**Results for point defects in crystals that contain tellurium: change in volume per atom, substitution energy and distance to the site's neighbours**

For 9 point defects in crystals that contain tellurium, I calculated the change in volume per atom, substitution energy and distance to the site's neighbours with PET-MAD-S 1.6 as implemented in UPET 0.3.1. The results are collected in the following table.

| crystal | crystal structure | defect | change in volume (%) | substitution energy (eV) | mean distance to neighbours (Å) |
|---|---|---|---|---|---|
| GeSb2Te4 | R-3m | Li-doped, cell of 28 atoms | -0.89 | -1.49 | 2.929 |
| CdTe | wurtzite | As-doped, cell of 36 atoms | -1.24 | 1.19 | 2.582 |
| Zn4HgTe5 | I-4 | Ga-doped, cell of 40 atoms | -0.57 | -0.25 | 2.677 |
| ZnCdTe2 | R3m | Sb-doped, cell of 28 atoms | -0.07 | 1.45 | 2.675 |
| Hf2Sn2TeS7 | Cm | Sb-doped, cell of 24 atoms | 0.95 | 4.49 | 2.610 |
| HgTe | zinc blende | Sn-doped, cell of 32 atoms | 0.09 | 1.50 | 2.748 |
| LaSbTe | Cmme | Pb-doped, +0.8% biaxial strain in the (110) plane, cell of 24 atoms | 0.31 | 0.57 | 3.358 |
| PdTe | NiAs type | Se-doped, cell of 32 atoms | -0.84 | 0.24 | 2.763 |
| GaTlTeSe | Ama2 | As-doped, cell of 32 atoms | -0.54 | 1.53 | 2.444 |

In general, the substitution energy is lower where the distance to the site's neighbours is larger, though not in every case. For Sn-doped HgTe and As-doped CdTe, the trend is reversed: Sn-doped HgTe has the larger distance to the site's neighbours of the two (2.748 Å and 2.582 Å), but the substitution energy of Sn-doped HgTe (1.50 eV) is higher than that of As-doped CdTe (1.19 eV).

The defects are neutral, and their energies are for atoms exchanged with the pure elements.